## Point defects in crystals that contain aluminium, change in volume per atom and distance to the site's neighbours

The table lists change in volume per atom and distance to the site's neighbours for 13 point defects in crystals that contain aluminium, all computed with PBE in the unnamed code.

| crystal | crystal structure | defect | change in volume (%) | mean distance to neighbours (Å) |
|---|---|---|---|---|
| Li5Al4 | C2/m | Pb-doped, cell of 72 atoms | 1.042 | 3.02 |
| Al5Cu3Ru2 | P4/mmm | Zn-doped, cell of 40 atoms | 0.154 | 2.79 |
| AlIr | P3m1 | Cd-doped, −3% biaxial strain in the (0001) plane, cell of 32 atoms | 1.114 | 2.75 |
| AlPt | P2_13 | 6.25% Ga | 0.157 | 2.65 |
| Al2GaInSb4 | P-4m2 | 3.12% Ge | -0.702 | 2.58 |
| AlGaIn2P4 | P3m1 | Si-doped, cell of 32 atoms | -0.261 | 2.37 |
| Al3InO6 | R3 | Hg-doped, cell of 40 atoms | 2.890 | 2.26 |
| ScAlGa2In2N6 | Cm | O-doped, cell of 36 atoms | 0.684 | 2.17 |
| Ti3Al2W3C4 | P-3m1 | Ta-doped, cell of 48 atoms | 0.228 | 2.13 |
| AlGaIn2O6 | R3 | Zr-doped, cell of 40 atoms | 3.927 | 2.10 |
| Al2O3 | R-3c | N-doped, cell of 40 atoms | 0.659 | 1.97 |
| Al2CS | R3m | N-doped, −3.6% biaxial strain in the (0001) plane, cell of 28 atoms | -0.746 | 1.95 |
| AlN | zinc blende | Ge-doped, cell of 54 atoms | 0.233 | 1.90 |

Pb-doped Li5Al4 tops the table in distance to the site's neighbours with 3.02 Å, while Ge-doped AlN sits at the bottom with 1.90 Å. There is no clear relation between the distance to the site's neighbours and the change in volume per atom in this table. The distance to the site's neighbours averages 2.11 Å over the 3 crystals that contain oxygen and 2.43 Å over the rest. The distance to the site's neighbours of Ta-doped Ti3Al2W3C4 and Zr-doped AlGaIn2O6 is nearly the same, 2.13 Å vs 2.10 Å, while the change in volume per atom is 0.228 % vs 3.927 %.